This table lists formation energy, density of states near the Fermi level and density for 6 crystals of space group P2/m, all calculated with PBEsol in Quantum ESPRESSO.

| crystal | formation energy (eV/atom) | DOS within 0.2 eV of the Fermi level (states/eV per atom) | density (g/cm³) |
|---|---|---|---|
| ZrHf2WN4 | -1.499 | 0.30 | 12.898 |
| NbRe3 | 0.050 | 0.89 | 17.767 |
| TaNbRu2 | -0.296 | 0.55 | 12.774 |
| LiScTaS4 | -1.446 | 0.28 | 4.663 |
| Cu3AuSn4 | -0.103 | 0.32 | 9.260 |
| Al5Ni2CuRu2 | -0.609 | 0.35 | 6.856 |

There's a general trend here: the higher the formation energy, the higher the density of states near the Fermi level, more or less. LiScTaS4 and ZrHf2WN4 don't follow the trend. The formation energy of LiScTaS4 is -1.446 eV/atom, that of ZrHf2WN4 -1.499 eV/atom, yet LiScTaS4 has the lower density of states near the Fermi level: 0.28 states/eV per atom against 0.30 states/eV per atom. The range of density of states near the Fermi level runs from 0.28 states/eV per atom for LiScTaS4 up to 0.89 states/eV per atom for NbRe3.